The table below lists the elastic constant C33, estimated Vickers hardness and Poisson's ratio of 11 crystals of space group I-4m2, all calculated with MACE-MPA-0 in MACE.

| crystal | C33 (GPa) | estimated Vickers hardness (GPa) | Poisson's ratio |
|---|---|---|---|
| In3SbAs2 | 60.3 | 2.83 | 0.324 |
| GaIn2Sb2P | 67.5 | 3.35 | 0.306 |
| AlIn2Sb2P | 71.8 | 3.39 | 0.310 |
| GaIn4As4P | 75.4 | 3.58 | 0.317 |
| In5AsP4 | 87.5 | 4.07 | 0.320 |
| Al4GaSb2As3 | 91.0 | 4.40 | 0.305 |
| GaIn2AsP2 | 95.2 | 4.27 | 0.307 |
| AlIn2P3 | 110.9 | 5.31 | 0.306 |
| Al3As2P | 115.2 | 5.71 | 0.312 |
| Al3AsP2 | 127.4 | 6.35 | 0.304 |
| Si2C | 233.4 | 10.88 | 0.284 |

The Poisson's ratio ranges from 0.284 for Si2C up to 0.324 for In3SbAs2. There is a rough trend that the estimated Vickers hardness is lower where the Poisson's ratio is higher.

Al3As2P and GaIn2Sb2P do not follow this. The Poisson's ratio of Al3As2P is higher (0.312 versus 0.306), but its estimated Vickers hardness of 5.71 GPa is higher than the 3.35 GPa of GaIn2Sb2P. The 7 crystals that contain indium have a mean Poisson's ratio of 0.313, the others one of 0.301.